Calculations with PBE in the unnamed plane-wave code supply the density of states at the Fermi level and volume per atom of the 7 crystals that contain rubidium gathered in the following table. The mean atomic mass is given by the chemical formula alone and was not calculated.

| crystal | structure | mean atomic mass (u) | DOS at the Fermi level (states/eV per atom) | volume per atom (Å³) |
|---|---|---|---|---|
| RbBaFe4As4 | Cmmm | 74.6 | 0.89 | 20.12 |
| CsRbFe4As4 | Cmmm | 74.1 | 0.87 | 21.52 |
| RbKFe4As4 | Cmmm | 64.8 | 0.88 | 20.40 |
| Rb2TaCl6 | Fm-3m | 62.7 | 1.35 | 30.47 |
| RbYMo2O6 | P4/mmm | 46.2 | 0.38 | 12.59 |
| RbYCr2O6 | P4/mmm | 37.4 | 0.32 | 11.27 |
| RbYV2O6 | P4/mmm | 37.2 | 0.31 | 11.44 |

Broadly, the volume per atom and the density of states at the Fermi level move in the same direction: the larger the one, the higher the other, with some exceptions. An exception appears with CsRbFe4As4 and RbBaFe4As4. Although CsRbFe4As4 has the larger volume per atom (21.52 Å³ against 20.12 Å³), its density of states at the Fermi level of 0.87 states/eV per atom is lower than the 0.89 states/eV per atom of RbBaFe4As4. Between RbYV2O6 and Rb2TaCl6 lies the full spread in density of states at the Fermi level, from 0.31 states/eV per atom to 1.35 states/eV per atom. Averaged over the 3 crystals that contain oxygen, the density of states at the Fermi level comes to 0.34 states/eV per atom, while the others average 1.00 states/eV per atom.